# Maximum gap near the Fermi level, maximum shift of a host atom and defect formation energy for bromine vacancies

This page collects calculated maximum gap near the Fermi level, maximum shift of a host atom and defect formation energy for 7 bromine vacancies. The calculations used PBE as implemented in GPAW.

```json
[
  {"crystal": "Li4BrCl3", "crystal structure": "Cmmm", "defect": "Br vacancy, cell of 31 atoms", "max. gap near the Fermi level (eV)": 3.32, "max. shift of a host atom (Å)": 0.1, "defect formation energy (eV)": 4.00},
  {"crystal": "NaLiBrCl", "crystal structure": "R3m", "defect": "Br vacancy, cell of 27 atoms", "max. gap near the Fermi level (eV)": 3.49, "max. shift of a host atom (Å)": 0.2, "defect formation energy (eV)": 4.03},
  {"crystal": "NaBr", "crystal structure": "R-3m", "defect": "Br vacancy, +1.5% biaxial strain in the (111) plane, cell of 31 atoms", "max. gap near the Fermi level (eV)": 3.49, "max. shift of a host atom (Å)": 0.1, "defect formation energy (eV)": 4.18},
  {"crystal": "LiBr", "crystal structure": "I4/mmm", "defect": "Br vacancy, +2% biaxial strain in the (001) plane, cell of 31 atoms", "max. gap near the Fermi level (eV)": 3.39, "max. shift of a host atom (Å)": 0.1, "defect formation energy (eV)": 4.13},
  {"crystal": "CdBr2", "crystal structure": "–", "defect": "Br vacancy, sheet, cell of 35 atoms", "max. gap near the Fermi level (eV)": 2.44, "max. shift of a host atom (Å)": 0.1, "defect formation energy (eV)": 2.98},
  {"crystal": "CsAlBr4", "crystal structure": "Pnma", "defect": "Br vacancy (site 2 of 3), cell of 23 atoms", "max. gap near the Fermi level (eV)": 2.14, "max. shift of a host atom (Å)": 1.0, "defect formation energy (eV)": 3.19},
  {"crystal": "SrBr2", "crystal structure": "Pnma", "defect": "Br vacancy (3-fold site), cell of 23 atoms", "max. gap near the Fermi level (eV)": 3.39, "max. shift of a host atom (Å)": 0.1, "defect formation energy (eV)": 4.07}
]
```

The maximum gap near the Fermi level mostly follows the defect formation energy. A crystal whose defect formation energy is higher usually also has a larger maximum gap near the Fermi level. The tendency does not hold for the Br vacancy in LiBr and the Br vacancy in NaLiBrCl. With a defect formation energy of 4.13 eV against 4.03 eV, the Br vacancy in LiBr still has a maximum gap near the Fermi level of 3.39 eV, which is smaller than the 3.49 eV of the Br vacancy in NaLiBrCl. Among the 3 crystals that contain lithium, the maximum gap near the Fermi level averages 3.40 eV. The other crystals average 2.87 eV. Defect energies are given for neutral defects, with atoms exchanged with the pure elements.